The values of transverse speed of sound, volume per atom, density of states near the Fermi level and Drude plasma energy below were calculated, not measured. They cover 11 crystals that contain tungsten and were obtained with PBEsol in the unnamed code.

| crystal | structure | transverse speed of sound (km/s) | volume per atom (Å³) | DOS within 0.2 eV of the Fermi level (states/eV per atom) | Drude plasma energy (eV) |
|---|---|---|---|---|---|
| V2WCN2 | P3m1 | 5.200 | 9.095 | 0.243 | 2.07 |
| TaW2CN2 | Cm | 4.003 | 10.310 | 0.303 | 4.60 |
| TaW2CN2 | P-6m2 | 3.992 | 10.301 | 0.299 | 4.75 |
| TaWSi2Ge2 | Amm2 | 3.831 | 14.607 | 0.256 | 4.37 |
| WP | WC type | 3.495 | 14.257 | 0.377 | 6.03 |
| TaWGe4 | P4/mmm | 3.436 | 15.359 | 0.288 | 4.06 |
| Ti2Ru3W | P4/mmm | 3.173 | 14.243 | 0.638 | 4.89 |
| PtIrW2 | Pmm2 | 3.055 | 14.858 | 0.474 | 5.41 |
| TiWSiC | Pmm2 | 2.955 | 13.000 | 0.797 | 3.63 |
| Ta2IrW | P4/mmm | 2.205 | 16.221 | 0.628 | 5.13 |
| TiTaW2 | Heusler | 2.126 | 16.043 | 1.149 | 8.27 |

The transverse speed of sound and the density of states near the Fermi level tend to move in opposite directions. The tendency does not hold for TaW2CN2 (Cm) and TaWSi2Ge2. TaW2CN2 (Cm) has a higher transverse speed of sound (4.003 km/s vs. 3.831 km/s). Its density of states near the Fermi level is nonetheless higher (0.303 states/eV per atom vs. 0.256 states/eV per atom). The mean density of states near the Fermi level is 0.861 states/eV per atom among the 3 crystals that contain titanium. It is 0.358 states/eV per atom among the others. These results do not tell us whether every crystal here can be made. Some of them exist only on paper.